The table lists volume per atom and formation energy for 10 crystals that contain iodine, calculated with PET-OMat-S+D3(BJ) in UPET. Mean atomic mass comes from the formula, not from the calculations.

| crystal | structure | volume per atom (Å³) | formation energy (eV/atom) | mean atomic mass (u) |
|---|---|---|---|---|
| K4PbI6 | Pbam | 40.499 | -1.5139 | 102 |
| Cs3HI2 | P4/mmm | 54.686 | -1.1748 | 109 |
| Mg4Pb2I11Br | Pm | 35.255 | -1.2380 | 110 |
| CsRbSr2I6 | P4/mmm | 51.469 | -1.8768 | 116 |
| Cs4ZrHfI7Br5 | P1 | 40.641 | -1.7383 | 116 |
| CsKSn2I6 | P4/mmm | 47.175 | -1.1654 | 117 |
| In2SbI | P6_3mc | 40.037 | -0.1340 | 120 |
| CdI2 | R-3m | 35.727 | -0.8691 | 122 |
| BiSbSe2I2 | P2_1/m | 31.357 | -0.5242 | 124 |
| BiI3 | P-3 | 45.130 | -0.7691 | 147 |

Crystals with a higher formation energy mostly have a higher mean atomic mass as well. Compare Cs3HI2 with CsRbSr2I6. With -1.1748 eV/atom, Cs3HI2 has the higher formation energy (against -1.8768 eV/atom), yet its mean atomic mass of 109 u is lower than the 116 u of CsRbSr2I6. Another exception: In2SbI has a higher formation energy than BiI3 (-0.1340 eV/atom against -0.7691 eV/atom) and still a lower mean atomic mass (120 u against 147 u). Of all entries, In2SbI has the highest formation energy (-0.1340 eV/atom) and CsRbSr2I6 the lowest (-1.8768 eV/atom).